The table below lists the surface energy and mean nearest-neighbour distance I have calculated so far for 17 films that contain zinc, using SevenNet-l3i5 in SevenNet 0.13.0.

| crystal | crystal structure | film | surface energy (J/m²) | mean nearest-neighbour distance (Å) |
|---|---|---|---|---|
| Mg2ZnSnO4(110) | I4mm | 8.7 Å | -0.061 | 2.0206 |
| ZnCdTe2(11-20) | P3m1 | 9.0 Å | 0.138 | 2.6900 |
| Zn4Te2SeS(010) | Cm | 4.2 Å | 0.191 | 2.3950 |
| ZnHgSe2(11-20) | R3m | 6.3 Å | 0.205 | 2.5005 |
| MgZn2CdTe4(010) | Cm | 6.7 Å | 0.237 | 2.6793 |
| KZn2Ga2(100) | P4/nmm | 6.7 Å | 0.349 | 2.7630 |
| Zn2CdS3(100) | Cmc2_1 | 11.9 Å | 0.353 | 2.3487 |
| MgZnCd2S2O2(110) | Amm2 | 3.5 Å | 0.446 | 2.0394 |
| ZnBeO2(11-20) | P3m1 | 4.5 Å | 0.686 | 1.6735 |
| ZnAl(11-20) | R-3m | 7.2 Å | 0.808 | 2.7102 |
| SrZnAlSi2(11-20) | P3m1 | 8.3 Å | 0.838 | 2.6086 |
| ZnO(10-10) | wurtzite | 8.5 Å | 0.841 | 1.9310 |
| Mg5ZnO6(100) | C2/m | 12.7 Å | 0.857 | 2.1198 |
| MgZnO2(11-20) | R3m | 9.7 Å | 1.093 | 1.9479 |
| TiZn3(111) | Cu3Au type | 17.8 Å | 1.182 | 2.7335 |
| ZnNi(110) | P4/mmm | 9.6 Å | 1.446 | 2.5024 |
| MgZn2CdO4(010) | Amm2 | 3.9 Å | 2.298 | 1.9909 |

I looked for a trend between mean nearest-neighbour distance and surface energy but found none that is clear in these data.